Computed values for crystals of four elements: mean nearest-neighbour distance, formation energy and minimum direct gap

The table below covers 13 crystals of four elements. For each one it gives the mean nearest-neighbour distance, formation energy and minimum direct gap as I computed them with r2SCAN+D4 in VASP.

```
crystal              mean nearest-neighbour distance (Å)  formation energy (eV/atom)  minimum direct gap (eV)
CsCaIBr2 (Pmma)                                     3.10                     -2.2842                     4.47
RbCaIBr2 (Pmma)                                     3.04                     -2.2243                     4.23
BiSbTe2S (R3m)                                      2.93                     -0.2119                     1.09
Bi2Sb2Te3Se3 (C2/m)                                 2.90                     -0.2756                     0.22
Sb2TeSeS (R3m)                                      2.86                     -0.2291                     0.87
Al2GaInSb4 (P-4m2)                                  2.68                     -0.2105                     0.89
Cd3Bi2S2Cl8 (C2/m)                                  2.60                     -1.0949                     3.12
Hg3Bi2S2Cl8 (C2/m)                                  2.59                     -0.9186                     3.46
Zn3Bi2S2Cl8 (C2/m)                                  2.54                     -1.0873                     3.19
Al5InAs5P (Cm)                                      2.44                     -0.5749                     1.86
Al5GaAs5P (Cm)                                      2.42                     -0.6000                     2.06
Zn2GaIn3O8 (R-3m)                                   2.04                     -1.8673                     2.10
Zn2Al3GaO8 (R-3m)                                   1.92                     -2.7645                     4.38
```

- Al2GaInSb4 has the highest formation energy in the table at -0.2105 eV/atom, and Zn2Al3GaO8 has the lowest formation energy at -2.7645 eV/atom.
- Crystals with a larger minimum direct gap mostly have a lower formation energy, though not in every case.
- I'd point to Hg3Bi2S2Cl8 and Zn2GaIn3O8 as one exception. The minimum direct gap is 3.46 eV for Hg3Bi2S2Cl8 and 2.10 eV for Zn2GaIn3O8, while the formation energy is -0.9186 eV/atom for Hg3Bi2S2Cl8 and -1.8673 eV/atom for Zn2GaIn3O8, so the formation energy of Hg3Bi2S2Cl8 is higher despite its larger minimum direct gap.
- With a minimum direct gap of 2.06 eV for Al5GaAs5P and 2.10 eV for Zn2GaIn3O8, the two are close, yet the formation energy comes out at -0.6000 eV/atom and -1.8673 eV/atom.
- The 4 crystals that contain antimony have a mean formation energy of -0.2318 eV/atom, the others one of -1.4907 eV/atom.